The table lists the band gap and mean nearest-neighbour distance of 6 films with (010) faces that contain sulfur, calculated with LDA in Quantum ESPRESSO 7.5.

| crystal | crystal structure | film | band gap (eV) | mean nearest-neighbour distance (Å) |
|---|---|---|---|---|
| WMoC2S2(010) | Cm | 3.7 Å | 0.00 | 1.877 |
| Mn3SeS2(010) | Immm | 4.9 Å | 0.00 | 2.381 |
| ZrPbS3(010) | Pnma | 3.7 Å | 2.02 | 2.445 |
| PdS2(010) | Pbca | 11.2 Å | 0.00 | 2.141 |
| ZnCd2Te2S(010) | Imm2 | 4.3 Å | 1.19 | 2.503 |
| Pb2SeS(010) | C2/m | 4.2 Å | 1.53 | 2.715 |

Crystals with a larger band gap mostly had a larger mean nearest-neighbour distance as well. ZrPbS3(010) and ZnCd2Te2S(010) did not follow this tendency. ZrPbS3(010) had the larger band gap of the two (2.02 eV against 1.19 eV), but its mean nearest-neighbour distance of 2.445 Å was smaller than the 2.503 Å of ZnCd2Te2S(010). Of all entries, the mean nearest-neighbour distance of Pb2SeS(010) was largest (2.715 Å), and that of WMoC2S2(010) was smallest (1.877 Å).